We run PBEsol calculations in VASP 6.6.1 on 7 crystals that contain platinum and collect their band gap and effective electron mass in the table below. We take the crystal structures as relaxed beforehand with PBE, and compute everything here on top of them. The mean atomic mass in the table doesn't come from the calculations. We get it straight from the formula.

| crystal | structure | mean atomic mass (u) | band gap (eV) | electron mass (mₑ) |
|---|---|---|---|---|
| CaZnPt3O8 | R3m | 63 | 1.3 | 1.240 |
| CaMgPt3O8 | R3m | 60 | 1.3 | 1.148 |
| Pt3PO4F3 | R3 | 67 | 0.4 | 0.805 |
| BaPtF6 | R-3 | 56 | 2.5 | 2.603 |
| Zr2PtSnS8 | C2/c | 63 | 0.6 | 0.745 |
| ZrPtS4 | Imma | 69 | 0.5 | 0.398 |
| Zr2PtSnS8 | C2/m | 63 | 0.5 | 0.435 |

- The table shows a clear tendency. Crystals whose effective electron mass is larger mostly have a band gap that is larger too.
- Pt3PO4F3 breaks this: its effective electron mass is 0.805 mₑ against 0.398 mₑ for ZrPtS4, so it has the larger effective electron mass, yet its band gap of 0.4 eV is smaller than the 0.5 eV of ZrPtS4.
- Of all these crystals, ZrPtS4 shows the smallest effective electron mass at 0.398 mₑ, while BaPtF6 reaches 2.603 mₑ, the largest effective electron mass here.
- Averaging the effective electron mass over the 3 crystals that contain sulfur gives 0.526 mₑ. Over the remaining crystals it gives 1.449 mₑ.

The band gaps we calculate with PBEsol are usually smaller than the measured ones.